Band gaps of crystals that contain aluminium

The band gaps given here for 10 crystals that contain aluminium were obtained by calculation, with PBEsol+D3(BJ) as the method and SIESTA as the code. A prior relaxation with HSE06 provided the crystal structures on which these calculations are based. While the other values are calculated, the mean atomic mass is simply obtained from the chemical formula.

| crystal | band gap (eV) | mean atomic mass (u) |
|---|---|---|
| LaLuAl2O6 (P4/mmm) | 3.2 | 46.38 |
| Al5Ga3Sb4As4 (Cm) | 0.2 | 70.68 |
| LaAlO3 (R-3c) | 3.9 | 42.78 |
| Al5Ga2InSb4As4 (P1) | 0.1 | 73.49 |
| Al5In3Sb4As4 (Cm) | 0.2 | 79.13 |
| AlB2N3 (P-4m2) | 2.2 | 15.10 |
| AlAgS2 (I-42d) | 2.1 | 49.74 |
| LaAlO3 (cubic perovskite) | 3.4 | 42.78 |
| Al5GaIn2Sb4As4 (P1) | 0.2 | 76.31 |
| Mg2AlAgS4 (I-42m) | 2.4 | 38.96 |

As a broad tendency, the crystals with a higher mean atomic mass are the ones with a smaller band gap, though not in every case. The comparison between LaAlO3 (R-3c) and AlB2N3 departs from this pattern, since LaAlO3 (R-3c) has the higher mean atomic mass, 42.78 u against 15.10 u, while its band gap is larger, 3.9 eV against 2.2 eV.

Among all entries, LaAlO3 (R-3c) shows the largest band gap and Al5Ga2InSb4As4 the smallest band gap, with values of 3.9 eV and 0.1 eV respectively. Averaged over the 4 crystals that contain antimony, the band gap is 0.2 eV. For the rest of the table the mean is 2.9 eV.